**Crystals that contain sulfur: volume per atom and density**

Set: 8 crystals that contain sulfur. Quantities: volume per atom and density. Source: PBEsol+U calculations in VASP 6.6.1. The mean atomic mass was not computed in these runs. It is set by the composition.

| crystal | structure | volume per atom (Å³) | density (g/cm³) | mean atomic mass (u) |
|---|---|---|---|---|
| VAlS3 | R32 | 17.4 | 3.323 | 34.82 |
| Li2ZnSiSe2S2 | C2 | 20.2 | 3.390 | 41.18 |
| TiZnSb2S6 | R3 | 20.8 | 4.386 | 54.91 |
| Al2CuAuS4 | I-4 | 19.2 | 4.782 | 55.34 |
| Zn2SeS | P3m1 | 20.0 | 5.027 | 60.45 |
| Cd2SeS | P3m1 | 26.5 | 5.255 | 83.96 |
| HgPbS2 | P3m1 | 29.6 | 6.616 | 117.98 |
| Hg2SeS | P3m1 | 27.2 | 7.803 | 128.05 |

The density spans from 3.323 g/cm³ for VAlS3 to 7.803 g/cm³ for Hg2SeS. Every crystal holds the same rank in density as in mean atomic mass. One element changes down a group: Zn2SeS 5.027 g/cm³, Cd2SeS 5.255 g/cm³, Hg2SeS 7.803 g/cm³. The density rises at each step. Some of these crystals exist only on paper. Whether all of them can be made is not shown by calculations like these.